The table below gives the effective hole mass, effective electron mass and band gap of 11 crystals that contain arsenic, as calculated with WC in SIESTA. The crystal structures had previously been relaxed with PBEsol, and these calculations were made on the relaxed structures. The mean atomic mass is not a result of the calculations. It follows directly from the chemical formula.

```
crystal,hole mass (mₑ),electron mass (mₑ),mean atomic mass (u),band gap (eV)
Al2Ga3Sb3As2 (Imm2),0.08,0.036,78,0.33
AlGa2As2P (C2),0.18,0.099,58,1.34
AlAs (zinc blende),0.23,0.307,51,1.42
Al3As2P (P3m1),0.28,0.311,44,1.29
Al2AsP (P-4m2),0.28,0.282,40,1.09
Al4AsP3 (P-43m),0.31,0.289,34,1.12
BaCa2As2 (Cmc2_1),0.36,0.324,73,0.69
SrGa2As2 (P2_1/c),0.54,0.300,75,1.01
Li16Ta2As8O (R-3),0.92,0.470,40,1.71
K2GeAs2 (Ibam),0.98,1.051,60,0.81
LaIn2AsO6 (P-3m1),2.23,1.020,54,1.12
```

The values of effective electron mass lie between 0.036 mₑ, found for Al2Ga3Sb3As2, and 1.051 mₑ, found for K2GeAs2. In general, a larger effective hole mass is accompanied by a larger effective electron mass, though the relation is not strict. The tendency does not hold for Al4AsP3 and AlAs. With an effective hole mass of 0.31 mₑ, Al4AsP3 lies above AlAs at 0.23 mₑ, yet the effective electron mass of Al4AsP3 is smaller, with 0.289 mₑ against 0.307 mₑ. Band gaps from WC tend to be smaller than experimental values.